Calculations with LDA, performed in Quantum ESPRESSO, provide the density of states near the Fermi level, maximum shift of a host atom, defect formation energy and outward shift of the neighbours of the 6 point defects in crystals that contain ruthenium shown below.

| crystal | crystal structure | defect | DOS within 0.4 eV of the Fermi level (states/eV per atom) | max. shift of a host atom (Å) | defect formation energy (eV) | mean outward shift of neighbours (Å) |
|---|---|---|---|---|---|---|
| LaRu2 | cubic Laves | Ru-on-La antisite, cell of 24 atoms | 1.399 | 0.186 | 2.68 | −0.13 |
| Al4Ni2AgRu | P4/mmm | Ag vacancy, cell of 31 atoms | 0.446 | 0.135 | −0.11 | −0.13 |
| Al2Cu3Ru3 | R-3m | Cu vacancy (next to 2 Cu and 6 Ru), cell of 31 atoms | 0.729 | 0.225 | 1.26 | −0.08 |
| IrRu | WC type | Ir-on-Ru antisite, cell of 36 atoms | 0.933 | 0.013 | 0.14 | 0.01 |
| Ru | fcc | Ru vacancy, cell of 26 atoms | 1.024 | 0.025 | 2.83 | 0.03 |
| TiIrRu2O8 | Cmm2 | Ru vacancy (site 1 of 2), cell of 23 atoms | 0.602 | 0.201 | 4.18 | 0.14 |

The highest defect formation energy belongs to the Ru vacancy in TiIrRu2O8 (4.18 eV), the lowest to the Ag vacancy in Al4Ni2AgRu (−0.11 eV). There is a general tendency for the defect formation energy to be higher when the outward shift of the neighbours is larger. Against this tendency, the defect formation energy of the Ir-on-Ru antisite in IrRu is lower than that of the Ru-on-La antisite in LaRu2, 0.14 eV as opposed to 2.68 eV, even though the Ir-on-Ru antisite in IrRu has the larger outward shift of the neighbours of the two (0.01 Å as opposed to −0.13 Å).

For the neutral defects listed, energies refer to exchange of atoms with the pure elements.